Calculated values of volume per atom, lattice parameter b and lattice parameter c are given below for 6 crystals of space group Ibam. All calculations were performed with SevenNet-l3i5 in SevenNet.

```
crystal   volume per atom (Å³)  b (Å)  c (Å)
Rb2MnTe2                41.070  14.94  7.158
Rb2MnSe2                34.563  14.03  6.709
Sr2ZnBi2                34.836  13.95  7.026
Y2Br3N                  24.985  13.51  6.316
Rb2MnS2                 30.423  13.25  6.462
Na3AgS2                 23.730  12.63  7.025
```

The lattice parameter c is largest for Rb2MnTe2 and smallest for Y2Br3N, with values of 7.158 Å and 6.316 Å respectively. Where the volume per atom is larger, the lattice parameter c is usually larger too. One exception is given by Rb2MnS2 and Na3AgS2, with values of volume per atom of 30.423 Å³ and 23.730 Å³ and values of lattice parameter c of 6.462 Å and 7.025 Å. Here the crystal with the larger volume per atom, Rb2MnS2, has the smaller lattice parameter c. The lattice parameter c increases steadily down the group in the series Rb2MnS2 6.462 Å, Rb2MnSe2 6.709 Å, Rb2MnTe2 7.158 Å, in which only one element is varied.